For each of 14 crystals that contain niobium, the table gives the bulk modulus, Young's modulus, elastic constant C11 and mean nearest-neighbour distance as calculated with r2SCAN in the unnamed plane-wave code.

```
crystal	bulk modulus (GPa)	Young's modulus (GPa)	C11 (GPa)	mean nearest-neighbour distance (Å)
Nb2W2C3 (I4/mmm)	295.37	422.3	651.62	2.14
TiNbN2 (P-3m1)	310.79	423.8	589.95	2.15
Ti2TaNbC4 (P4/mmm)	296.68	534.4	587.73	2.19
NbO (Pm-3m)	259.93	396.5	563.07	2.11
NbRe2 (CdI2 type)	308.93	367.5	493.54	2.72
TiNbCN (P3m1)	274.69	408.9	492.84	2.20
NbRh3 (Cu3Au type)	273.96	397.4	430.43	2.73
Rb2TaNbO6 (P4/mmm)	197.97	325.8	417.22	2.18
NbO2 (rutile)	258.72	274.2	354.02	2.01
TaNbMoP3 (P3m1)	208.59	329.2	315.47	2.50
Nb4Si2CN (P-3m1)	217.82	263.1	290.22	2.31
Li2TaNbO6 (R-3)	154.21	259.7	282.60	1.98
NbNiWMo (F-43m)	241.06	161.3	276.59	2.70
NbPb2 (P6_222)	94.15	127.4	148.90	3.00
```

Where the elastic constant C11 is higher, the bulk modulus is generally higher too. Rb2TaNbO6 is an exception: its elastic constant C11 is higher than that of NbNiWMo (417.22 GPa against 276.59 GPa), yet its bulk modulus is lower (197.97 GPa against 241.06 GPa).